# Comparing mean nearest-neighbour distance, surface energy and electron affinity across films with (001) faces that contain selenium

Below are 6 films with (001) faces that contain selenium. Their mean nearest-neighbour distance, surface energy and electron affinity come from calculations with PBE, run in the unnamed code.

| crystal | crystal structure | film | mean nearest-neighbour distance (Å) | surface energy (J/m²) | electron affinity (eV) |
|---|---|---|---|---|---|
| PbSeO3(001) | P2_1/m | 6.4 Å | 1.8768 | 0.1 | 2.25 |
| KSbSe2(001) | P2/c | 12.5 Å | 2.7563 | 0.1 | 3.67 |
| HfSe2(001) | P2_1/c | 9.9 Å | 2.5783 | 0.6 | 4.31 |
| PbSe(001) | rock salt | 12.5 Å | 2.8898 | 0.2 | 3.49 |
| K2Au2GeSe4(001) | Fddd | 11.8 Å | 2.6574 | 0.1 | 3.44 |
| Pb3Se2S(001) | Immm | 13.0 Å | 2.8676 | 0.3 | 3.73 |

The largest electron affinity in this set belongs to HfSe2(001), and the smallest electron affinity belongs to PbSeO3(001). Their values are 4.31 eV and 2.25 eV. Sorting the rows by surface energy reveals a pattern. Crystals whose surface energy is higher tend to have an electron affinity that is larger, though not in every case. PbSe(001) and KSbSe2(001) go against this tendency. PbSe(001) has the higher surface energy of the two (0.2 J/m² and 0.1 J/m²), but its electron affinity of 3.49 eV is smaller than that of KSbSe2(001), which is 3.67 eV. The 3 crystals that contain lead have a mean electron affinity of 3.16 eV. For the rest, the mean is 3.81 eV.